## Computed volume per atom, formation energy and density of crystals of space group P-6m2

Calculations with PBE in VASP 6.6.1 give the volume per atom, formation energy and density of 8 crystals of space group P-6m2. The table collects the results.

<table>
<tr><th>crystal</th><th>volume per atom (Å³)</th><th>formation energy (eV/atom)</th><th>density (g/cm³)</th></tr>
<tr><td>HfGeO4</td><td>26.1</td><td>-2.43</td><td>3.3</td></tr>
<tr><td>CaLiY6</td><td>32.2</td><td>0.17</td><td>3.7</td></tr>
<tr><td>Ba6BiSbN2</td><td>35.0</td><td>-0.80</td><td>5.6</td></tr>
<tr><td>BaSrZr2Te6</td><td>34.5</td><td>-1.10</td><td>5.6</td></tr>
<tr><td>YAgO2</td><td>16.3</td><td>-1.95</td><td>5.8</td></tr>
<tr><td>TaV5N6</td><td>9.1</td><td>-1.14</td><td>7.9</td></tr>
<tr><td>ZrTa6SiC4</td><td>13.8</td><td>-0.52</td><td>12.6</td></tr>
<tr><td>TaW5N6</td><td>10.5</td><td>-0.25</td><td>15.7</td></tr>
</table>

An inverse trend is visible. Crystals with a larger volume per atom mostly show a lower density. Not every pair follows this. Ba6BiSbN2 has a volume per atom of 35.0 Å³, and HfGeO4 one of 26.1 Å³. The density of Ba6BiSbN2 is higher, however, at 5.6 g/cm³ compared with 3.3 g/cm³. Density depends on two quantities: mean atomic mass and volume per atom. Ba6BiSbN2 has the larger volume per atom. However, its atoms are heavier on average (118.27 u against 52.52 u). This is why Ba6BiSbN2 is denser than HfGeO4. The mean volume per atom is 11.1 Å³ among the 3 crystals that contain tantalum. It is 28.8 Å³ among all other entries.